## Crystals of space group P-4m2 that contain selenium: band gaps

For 8 crystals of space group P-4m2 that contain selenium, I ran WC calculations in Elk and collected the band gaps in the table below. These runs start from structures that had already been relaxed with PBEsol. Unlike the other columns, the mean atomic mass comes from the formula, not from the calculations.

| crystal | band gap (eV) | mean atomic mass (u) |
|---|---|---|
| Hg2SeS | 0.000 | 128.05 |
| MgCdSe2 | 1.386 | 73.66 |
| MgHgSe2 | 0.534 | 95.71 |
| Cd4TeSeS2 | 0.391 | 90.04 |
| Zn2TeSe | 0.870 | 84.33 |
| Na2MgSe2 | 2.241 | 45.65 |
| HgCdSe2 | 0.000 | 117.74 |
| Cd2SeS | 0.647 | 83.96 |

Of these crystals, 3 contain magnesium. Their mean band gap is 1.387 eV, while the others have a mean of 0.382 eV. There is a tendency for the mean atomic mass to be lower where the band gap is larger. An exception to this is MgHgSe2 compared with Cd4TeSeS2. Its band gap is larger (0.534 eV against 0.391 eV), and still its mean atomic mass (95.71 u) is higher than that of Cd4TeSeS2 (90.04 u).

Measured band gaps are usually larger than those calculated with WC.